Minimum optical phonon frequency, elastic constant C33 and band gap calculated for crystals that contain oxygen

The table summarizes the minimum optical phonon frequency, elastic constant C33 and band gap computed for 11 crystals that contain oxygen, using the rVV10 method as implemented in the unnamed code. The mean atomic mass column is determined by the formula of each crystal, not by the calculations.

```
crystal           mean atomic mass (u)  min. optical phonon at Γ (cm⁻¹)  C33 (GPa)  band gap (eV)
La2MnCdO6 (R-3)                     54                             88.9        213            1.9
PtTeO (P3m1)                       113                             95.3        111            0.0
Ga2Fe2O5 (P-3m1)                    37                             66.0        103            0.0
W2MoO6 (P3m1)                       62                             21.4         66            0.2
TiSnPb2O6 (P4mm)                    68                             40.6         52            1.1
NiO2 (CdI2 type)                    30                            472.1         50            0.7
SiO2 (CdI2 type)                    20                            524.8         46            5.6
SnO (P4/nmm)                        67                            107.8         33            0.4
CuGeO2 (P4/nmm)                     42                           -117.9         28            0.0
MgSn3O4 (P4mm)                      56                             32.7         21            1.3
ZnSnO2 (P4mm)                       54                            143.5         20            1.4
```

The elastic constant C33 and the band gap of the listed crystals do not appear to be correlated in any clear way. The highest elastic constant C33 is found for La2MnCdO6 (213 GPa), the lowest for ZnSnO2 (20 GPa). By convention, imaginary phonon frequencies are shown as negative numbers in the table. Any such frequency implies that the structure is not stable in its present form.